Crystals that contain germanium compared by transverse speed of sound, shear modulus, elastic constant C33 and elastic constant C12

The table below lists the transverse speed of sound, shear modulus, elastic constant C33 and elastic constant C12 of 14 crystals that contain germanium, calculated with PBEsol in VASP 6.6.1.

| crystal | structure | transverse speed of sound (km/s) | shear modulus (GPa) | C33 (GPa) | C12 (GPa) |
|---|---|---|---|---|---|
| CsGeF3 | R3c | 1.06 | 4.69 | 35.19 | 11.6 |
| GeSe2 | I-42d | 1.53 | 11.18 | 35.36 | -0.8 |
| GeSn | P-3m1 | 1.95 | 21.10 | 103.05 | 37.4 |
| Ge2SnTe2Se | P3m1 | 2.21 | 30.78 | 56.00 | 21.8 |
| IrRuSiGe | P4mm | 2.25 | 61.55 | 319.86 | 130.9 |
| SiGe2Sn3 | P3m1 | 2.29 | 27.46 | 104.31 | 33.9 |
| Zn4SiGeO8 | P3m1 | 2.36 | 29.68 | 321.15 | 121.5 |
| SiGeS4 | I-4 | 2.44 | 16.72 | 44.20 | -2.4 |
| HfZn2Ge | P4/mmm | 2.44 | 59.78 | 158.24 | 89.5 |
| Ti2Pt2SiGe | P-4m2 | 2.69 | 69.18 | 235.00 | 98.9 |
| Ge3Se2S | P-3m1 | 3.04 | 50.51 | 112.35 | 27.4 |
| GePbC2 | P-4m2 | 3.30 | 93.02 | 222.87 | 31.3 |
| Nb2Co2SiGe | P-4m2 | 3.81 | 110.40 | 351.78 | 131.4 |
| GeSiC2 | P3m1 | 6.00 | 168.21 | 502.53 | 104.9 |

GeSiC2 has the highest elastic constant C33 in the table, at 502.53 GPa, and CsGeF3 the lowest, at 35.19 GPa. A higher elastic constant C12 tends to come with a higher elastic constant C33 in this table. It does not hold for CsGeF3 and SiGeS4. Here the crystal with the higher elastic constant C12, CsGeF3 (11.6 GPa against -2.4 GPa), is also the one whose elastic constant C33 is lower (35.19 GPa against 44.20 GPa).

Calculations of this type leave open whether every one of these crystals can be made, and some have only ever existed on paper.